**Effective hole mass and mean nearest-neighbour distance in crystals that contain oxygen**

This table reports calculated effective hole mass and mean nearest-neighbour distance for 18 crystals that contain oxygen. The calculations used PBE in Quantum ESPRESSO 7.5.

| crystal | structure | hole mass (mₑ) | mean nearest-neighbour distance (Å) |
|---|---|---|---|
| ZrHfPb2O6 | I4mm | 0.619 | 2.15 |
| La4SeSO4 | C2/m | 1.198 | 2.56 |
| BaCu2O2 | I4_1/amd | 0.962 | 2.01 |
| Sr3Ti2O7 | I4/mmm | 1.436 | 2.13 |
| Na6IBrO2 | P4/mmm | 1.370 | 2.52 |
| SiAs2O7 | P6_3/m | 2.764 | 1.73 |
| LaYTa2O8 | P2 | 2.305 | 2.01 |
| ZrHfCd2O6 | R3 | 1.545 | 2.13 |
| SiCO4 | Cc | 4.195 | 1.42 |
| YTaO4 | I4_1/amd | 4.666 | 1.93 |
| TaSbO5 | P2/m | 2.330 | 1.95 |
| LiPd2AsO4 | P4/nmm | 1.107 | 2.00 |
| TiGeO4 | Pmmm | 1.795 | 1.93 |
| Na2Pb6BiSbO12 | R-3 | 1.151 | 2.20 |
| Hf3TiO8 | I-42m | 1.667 | 1.98 |
| YBiTeO2 | I4mm | 0.376 | 2.52 |
| BaSrSO | R3m | 0.692 | 2.83 |
| Sr2HfTiO6 | Fm-3m | 1.247 | 2.16 |

Among the entries, the largest effective hole mass belongs to YTaO4, at 4.666 mₑ, and the smallest to YBiTeO2, at 0.376 mₑ. In most cases, the mean nearest-neighbour distance is smaller where the effective hole mass is larger. La4SeSO4 and ZrHfPb2O6 depart from this tendency. La4SeSO4 has the larger effective hole mass (1.198 mₑ against 0.619 mₑ), yet its mean nearest-neighbour distance (2.56 Å) is larger than that of ZrHfPb2O6 (2.15 Å). Likewise, Na6IBrO2 has a larger effective hole mass than BaCu2O2 (1.370 mₑ and 0.962 mₑ, respectively), while the mean nearest-neighbour distance of Na6IBrO2 (2.52 Å) is larger than that of BaCu2O2 (2.01 Å). For the 3 crystals that contain tantalum, the effective hole mass averages 3.100 mₑ. The other crystals average 1.475 mₑ.